The table lists volume per atom, shear modulus and bulk modulus for 7 crystals of the CsCl type. We compute every value with r2SCAN, running VASP.

```
crystal  volume per atom (Å³)  shear modulus (GPa)  bulk modulus (GPa)
CoSi                    10.54                 86.2               219.2
MnNi                    12.42                 59.4               150.4
VCr                     12.12                 37.1               239.6
LaTe                    30.68                 27.8                60.5
BaHg                    35.90                 14.8                27.0
NiGe                    12.66                  9.9               150.5
TlI                     38.22                  8.6                20.1
```

TlI has the largest volume per atom in the table, 38.22 Å³, and CoSi has the smallest, 10.54 Å³. When the bulk modulus goes up, the volume per atom mostly goes down. Not every pair follows it. VCr has a bulk modulus of 239.6 GPa and CoSi one of 219.2 GPa, but the volume per atom of VCr is 12.12 Å³, which is larger than the 10.54 Å³ of CoSi.